### The density and volume per atom of crystals of space group P4/mmm that contain molybdenum

Listed below are 14 crystals of space group P4/mmm that contain molybdenum with their density and volume per atom, each worked out in UPET with PET-OMat-S.

```
crystal    density (g/cm³)  volume per atom (Å³)
CrMoC2                7.37                   9.7
Mo2GeSnO8             6.80                  10.4
TaCo6Mo              11.13                  11.8
K2TiMoO6              4.26                  12.4
K2IrMoO6              6.18                  12.4
MnMo                  9.38                  13.4
IrMoO6                5.82                  13.7
Ni3PtMo4             11.43                  13.7
Ti2VMoSi8             4.70                  13.8
W3MoO12               6.12                  14.2
RuMo                 11.05                  14.8
AlMo                  6.66                  15.3
Al5AgWMo              6.95                  15.6
Ti2AlMo               5.60                  16.2
```

For these crystals, the volume per atom and the density appear to vary independently of each other. We can write the density as the mean atomic mass divided by the volume per atom. When the mass is in u and the volume in Å³, this ratio multiplied by 1.6605 gives g/cm³. On average, the volume per atom is 15.7 Å³ for the 3 crystals that contain aluminium and 12.8 Å³ for the rest.

A calculation of this kind cannot tell us whether a crystal can be made, and some of the crystals listed here exist only on paper.